# Ionisation energy and band gap of films with (010) faces

The table lists the ionisation energy and band gap of 10 films with (010) faces, all calculated with optB88-vdW in CP2K 2026.2. No relaxation was performed at this stage. The structures had already been relaxed with PBEsol.

```
crystal	crystal structure	film	ionisation energy (eV)	band gap (eV)
Y4InN5(010)	Immm	7.3 Å	3.7	0.85
BaH2(010)	Pnma	10.3 Å	3.9	2.58
YSc3InN5(010)	Imm2	9.2 Å	4.1	0.77
AlBN2(010)	Cm	4.1 Å	5.1	1.37
PdSeS(010)	Pca2_1	5.7 Å	5.4	0.85
Ga2Se3(010)	Cc	5.8 Å	5.7	1.41
K4SeC4S3N4(010)	–	13 Å, Se at the surface	6.0	3.98
Al2O3(010)	Pbcn	4.8 Å	6.6	2.42
LiGaS2(010)	Pna2_1	3.9 Å	6.8	3.03
HfTiO4(010)	P2_1/m	5.8 Å	7.8	4.12
```

The ionisation energy and the band gap broadly go together: crystals whose ionisation energy is higher mostly have a larger band gap. An exception is PdSeS(010): its ionisation energy is higher than that of BaH2(010) (5.4 eV against 3.9 eV), yet its band gap is smaller (0.85 eV against 2.58 eV).